The following table contains calculated values of the maximum atomic spin moment, band gap on the k-point mesh and volume per atom for 12 crystals of four elements. The calculations were carried out in VASP with PBE+U. Gaps under 0.1 eV are given as zero.

```json
[
  {"crystal": "Na6TiCr2F18", "structure": "P321", "max. spin moment of an atom (μB)": 2.00, "gap on the k-point mesh (eV)": 1.90, "volume per atom (Å³)": 14.40},
  {"crystal": "Ba4Sc2Ni2O9", "structure": "Fmmm", "max. spin moment of an atom (μB)": 1.58, "gap on the k-point mesh (eV)": 2.06, "volume per atom (Å³)": 16.39},
  {"crystal": "LiCo2P2O8", "structure": "C2", "max. spin moment of an atom (μB)": 3.04, "gap on the k-point mesh (eV)": 0.85, "volume per atom (Å³)": 13.79},
  {"crystal": "NaMn2SbO6", "structure": "P4mm", "max. spin moment of an atom (μB)": 3.22, "gap on the k-point mesh (eV)": 0.00, "volume per atom (Å³)": 11.83},
  {"crystal": "MnCrGaO4", "structure": "Imma", "max. spin moment of an atom (μB)": 4.52, "gap on the k-point mesh (eV)": 0.00, "volume per atom (Å³)": 11.43},
  {"crystal": "K3VGe2O7", "structure": "P6_3/mmc", "max. spin moment of an atom (μB)": 1.88, "gap on the k-point mesh (eV)": 1.83, "volume per atom (Å³)": 15.81},
  {"crystal": "VAlFeO4", "structure": "Imma", "max. spin moment of an atom (μB)": 3.71, "gap on the k-point mesh (eV)": 1.57, "volume per atom (Å³)": 10.71},
  {"crystal": "K2MnSe2O6", "structure": "R-3m", "max. spin moment of an atom (μB)": 4.64, "gap on the k-point mesh (eV)": 3.67, "volume per atom (Å³)": 16.31},
  {"crystal": "RbVW2O8", "structure": "C2/m", "max. spin moment of an atom (μB)": 1.84, "gap on the k-point mesh (eV)": 2.08, "volume per atom (Å³)": 19.13},
  {"crystal": "Sr4V2BiO9", "structure": "Cm", "max. spin moment of an atom (μB)": 1.24, "gap on the k-point mesh (eV)": 0.00, "volume per atom (Å³)": 14.44},
  {"crystal": "Sr3MnTlO6", "structure": "C2/c", "max. spin moment of an atom (μB)": 3.84, "gap on the k-point mesh (eV)": 0.72, "volume per atom (Å³)": 14.80},
  {"crystal": "Cs2KMn2F7", "structure": "I4/mmm", "max. spin moment of an atom (μB)": 4.66, "gap on the k-point mesh (eV)": 4.08, "volume per atom (Å³)": 18.42}
]
```

Cs2KMn2F7 is found to have the largest maximum atomic spin moment in the table (4.66 μB), while Sr4V2BiO9 has the smallest (1.24 μB). No consistent connection is found between the band gap on the k-point mesh and the maximum atomic spin moment of the crystals listed. The mean maximum atomic spin moment is 4.18 μB among the 5 crystals that contain manganese and 2.18 μB among those that do not.

Whether each of these crystals can actually be made is not established by such calculations. Some are known only on paper.